Calculations with PBE in the unnamed plane-wave code give the maximum shift of a host atom and density of states near the Fermi level of 9 point defects in crystals that contain oxygen. The table collects the results.

```
crystal,crystal structure,defect,max. shift of a host atom (Å),DOS within 0.4 eV of the Fermi level (states/eV per atom)
BaSrNb2O6,P4/mmm,"Sr interstitial, cell of 31 atoms",0.7,0.27
TiVW2O8,Immm,"Ti-on-W antisite, cell of 36 atoms",0.1,0.40
ZnFeNiO4,Imma,"O vacancy (next to 1 Fe, 2 Ni and 1 Zn), cell of 27 atoms",0.1,0.48
Sr2CuO3,Immm,"Sr interstitial, cell of 31 atoms",1.2,0.18
TaWO4,P-42_1m,"W vacancy, cell of 23 atoms",0.3,0.35
Ba2YCu3O8,P4/mmm,"O vacancy (site 3 of 3), cell of 27 atoms",0.2,0.40
Y2BiO2,I4/mmm,"Y interstitial, cell of 26 atoms",0.7,0.19
LiTiO2,I4_1/amd,"Li vacancy, cell of 31 atoms",0.1,0.36
IrWO4,I4_1md,"W vacancy, cell of 23 atoms",0.4,0.40
```

On the whole, the density of states near the Fermi level is lower where the maximum shift of a host atom is larger. This is a tendency, not a law. The O vacancy in Ba2YCu3O8 is an exception. Its maximum shift of a host atom is larger than that of the Li vacancy in LiTiO2 (0.2 Å against 0.1 Å). Yet its density of states near the Fermi level, 0.40 states/eV per atom, is higher than that of the Li vacancy in LiTiO2, 0.36 states/eV per atom.